**Data set on crystals of four elements, with net spin moment per atom and density of states near the Fermi level**

This entry records net spin moment per atom and density of states near the Fermi level of 6 crystals of four elements. The values were calculated with optB88-vdW, using SIESTA. These calculations used structures relaxed previously with rev-vdW-DF2. Unlike the other columns, the mean atomic mass followed directly from the formula.

| crystal | structure | net moment per atom (μB) | mean atomic mass (u) | DOS within 0.2 eV of the Fermi level (states/eV per atom) |
|---|---|---|---|---|
| MnFeP2S6 | C2 | 0.804 | 37 | 0.691 |
| FeBiSO2 | Pmm2 | 0.689 | 66 | 0.483 |
| Cr2SeI2O | Pmm2 | 1.003 | 75 | 0.420 |
| FeSbSO2 | Pmm2 | 0.634 | 48 | 0.389 |
| VMoSe2S2 | P-6m2 | 0.109 | 61 | 0.388 |
| FeAsSO2 | Pmm2 | 0.561 | 39 | 0.379 |

In most pairs of crystals, the one with the higher density of states near the Fermi level also had the larger net spin moment per atom. The comparison of MnFeP2S6 with Cr2SeI2O ran the other way. With 0.691 states/eV per atom against 0.420 states/eV per atom, MnFeP2S6 had the higher density of states near the Fermi level, yet its net spin moment per atom of 0.804 μB was smaller than the 1.003 μB of Cr2SeI2O. Of the crystals listed, MnFeP2S6 had the highest density of states near the Fermi level, 0.691 states/eV per atom, and FeAsSO2 the lowest density of states near the Fermi level, 0.379 states/eV per atom.